## Calculated formation energy and density for crystals that contain nitrogen

This file covers 8 crystals that contain nitrogen. Their formation energy and density are results of calculations with LDA in CP2K, not measured values. The mean atomic mass is not a calculated result. It follows directly from the chemical formula.

\begin{tabular}{lrrr}
\hline
crystal & mean atomic mass (u) & formation energy (eV/atom) & density (g/cm³) \\
\hline
Bi4NClO4 (C2/m) & 94.94 & -0.8222 & 9.12 \\
Ga3Sb2As2N3 (R3m) & 64.46 & -0.2487 & 6.57 \\
Ca6BiSbN2 (Fm-3m) & 59.92 & -1.2821 & 4.55 \\
Ga3P2N (P3m1) & 47.52 & -0.3244 & 4.70 \\
Zn3Si2GeN6 (C2/m) & 34.08 & -0.5179 & 6.54 \\
Ti2Al3N3O4 (I-4m2) & 23.56 & -1.7119 & 3.74 \\
MgSiN2 (I-42d) & 20.10 & -1.4723 & 3.20 \\
InB7PN7 (Imm2) & 19.97 & -0.1290 & 3.11 \\
\hline
\end{tabular}

The density ranges from 3.11 g/cm³ for InB7PN7 to 9.12 g/cm³ for Bi4NClO4. The mean atomic mass and the density broadly increase together: where the mean atomic mass is higher, the density is usually higher.

One case that departs from this is Ca6BiSbN2, whose mean atomic mass of 59.92 u exceeds the 34.08 u of Zn3Si2GeN6, while its density of 4.55 g/cm³ is lower than the 6.54 g/cm³ of Zn3Si2GeN6. Although its atoms are heavier, Ca6BiSbN2 is the less dense of the two, because they take up more room: 21.9 Å³ per atom against 8.7 Å³ for Zn3Si2GeN6.